The values in the table below are the electron affinity and band gap of 8 films that contain aluminium, calculated with revPBE+D3(BJ) using CP2K. For the structures, I took the ones previously relaxed with PBE.

```
crystal	crystal structure	film	electron affinity (eV)	band gap (eV)
AlH3(11-20)	R-3c	4.5 Å	3.41	3.087
Al2AsP(11-20)	R3m	7.9 Å	4.10	1.353
Al2GaIn2P5(11-20)	R3m	8.0 Å	4.06	1.509
AlGaInP3(010)	Cm	6.0 Å	4.77	0.737
InAlN2(11-20)	P3m1	5.0 Å	4.29	0.737
GaAlN2(100)	Pmn2_1	4.8 Å	3.70	1.628
AlB3N4(11-20)	P3m1	5.4 Å	2.88	2.471
AlGaO3(11-20)	R-3	9.9 Å	4.73	2.218
```

The electron affinity tends to move opposite to the band gap, in the sense that crystals whose band gap is larger mostly have a smaller electron affinity. AlGaO3(11-20) and Al2AsP(11-20) go against the trend. With a band gap of 2.218 eV, AlGaO3(11-20) lies above Al2AsP(11-20) at 1.353 eV, while its electron affinity is larger, at 4.73 eV against 4.10 eV.